The table below collects the volume per atom and maximum zone-centre phonon frequency without LO shift for 12 crystals that contain indium, computed with SevenNet-0 in SevenNet 0.13.0. Mean atomic mass is different: there is no calculation behind it, just the chemical formula.

```
crystal      structure  mean atomic mass (u)  volume per atom (Å³)  max. phonon at Γ, no LO shift (cm⁻¹)
GaInB2N4            Cm                  32.8                   9.5                                867.84
Zn2Al3InO8          Cm                  32.5                  10.8                                674.07
Sc2InBiO6           Cm                  51.0                  13.1                                611.96
Y3In2N5           Immm                  56.6                  14.2                                506.24
InCuF4            Cmmm                  42.4                  14.7                                402.51
InNiAg            P3m1                  93.8                  16.5                                166.98
In3Ag5O4            Pm                  79.0                  18.0                                485.99
ErNbInC         P6_3mc                  96.7                  18.3                                465.13
GaInSe2           I222                  85.6                  26.9                                236.61
Ga3In3SbAs5         Pm                  87.5                  27.7                                211.55
La3ScIn4          I4mm                 115.1                  29.2                                111.09
AlGa3In2Sb6       P3m1                  99.7                  32.2                                276.98
```

Nothing in the table has a maximum zone-centre phonon frequency without LO shift above that of GaInB2N4, 867.84 cm⁻¹, or below that of La3ScIn4, 111.09 cm⁻¹. Most of the time, the crystal with the higher maximum zone-centre phonon frequency without LO shift is the one with the smaller volume per atom. One exception is AlGa3In2Sb6 against InNiAg: AlGa3In2Sb6 has the higher maximum zone-centre phonon frequency without LO shift (276.98 cm⁻¹ against 166.98 cm⁻¹), yet its volume per atom is larger, 32.2 Å³ against 16.5 Å³. Next, In3Ag5O4 and InCuF4 give us one more exception. Even though In3Ag5O4 has the higher maximum zone-centre phonon frequency without LO shift (485.99 cm⁻¹, compared with 402.51 cm⁻¹ for InCuF4), the volume per atom of In3Ag5O4 is larger, at 18.0 Å³ against 14.7 Å³. Here's one grouping: 3 crystals that contain oxygen, with a mean maximum zone-centre phonon frequency without LO shift of 590.67 cm⁻¹, and the others, with a mean of 360.55 cm⁻¹.